Consider the 8 crystals of space group Cm that contain selenium in the table below, whose mean nearest-neighbour distances have been obtained from PET-MAD-S 1.6 calculations run in UPET 0.3.1. Only the mean atomic mass does not stem from the calculations, since the formula already determines it.

```
crystal         mean atomic mass (u)  mean nearest-neighbour distance (Å)
Ir3Te5Se                      143.74                                2.611
Sn2Sb2Se5                      97.31                                2.745
Zn6Te5Se                       92.44                                2.569
MgCdSn3Se5                     88.77                                2.808
Cd6SeS5                        76.14                                2.551
MgZnSe2                        61.91                                2.486
Mg3Zn2Cd3Se3S5                 58.63                                2.443
Mg5Se2S3                       37.56                                2.477
```

As a rule, though not without exceptions, a larger mean nearest-neighbour distance goes together with a higher mean atomic mass in this table. MgCdSn3Se5 and Ir3Te5Se go against this tendency. MgCdSn3Se5 has the larger mean nearest-neighbour distance (2.808 Å against 2.611 Å), yet its mean atomic mass is lower: 88.77 u against 143.74 u. The mean nearest-neighbour distance ranges from 2.443 Å for Mg3Zn2Cd3Se3S5 up to 2.808 Å for MgCdSn3Se5.